Calculations with PBE in SIESTA gave the mean nearest-neighbour distance, minimum direct gap and formation energy of 12 crystals that contain zinc. The table shows the results.

```
crystal             mean nearest-neighbour distance (Å)  minimum direct gap (eV)  formation energy (eV/atom)
HfZnSi2O7 (C2)                                    1.721                    4.088                      −2.679
Zn3Cd3Se2S4 (P3m1)                                2.444                    0.818                      −0.723
ZnIn2Se4 (Aem2)                                   2.580                    0.896                      −0.606
ZnPb4Te3S2 (Cm)                                   2.899                    1.217                      −0.411
TiZn2SnO6 (R3)                                    1.987                    2.430                      −2.059
MgZn2SnO4 (P-42m)                                 2.070                    0.952                      −1.530
MgZnO2 (P-6m2)                                    2.036                    2.048                      −2.060
Zn4CdS5 (I-4m2)                                   2.373                    1.901                      −0.874
ZnSnTeSe (P3m1)                                   2.694                    0.948                      −0.313
La2ZnNiO6 (R-3)                                   2.031                    0.920                      −2.296
ScZn2Al3O8 (R-3m)                                 1.961                    3.530                      −2.675
ZnSiO3 (Ibam)                                     1.710                    3.679                      −2.205
```

The mean nearest-neighbour distance tends to fall as the minimum direct gap rises. When the minimum direct gap is larger, the mean nearest-neighbour distance is mostly smaller. ZnPb4Te3S2 and Zn3Cd3Se2S4 break the pattern. The minimum direct gap is 1.217 eV for ZnPb4Te3S2 and 0.818 eV for Zn3Cd3Se2S4. The mean nearest-neighbour distance is 2.899 Å for ZnPb4Te3S2 and 2.444 Å for Zn3Cd3Se2S4, so that of ZnPb4Te3S2 is larger. In this table, the minimum direct gap of HfZnSi2O7 is the largest, at 4.088 eV. That of Zn3Cd3Se2S4 is the smallest, at 0.818 eV. We can split the table in two. The 3 crystals that contain selenium average 0.887 eV in minimum direct gap. The others average 2.307 eV.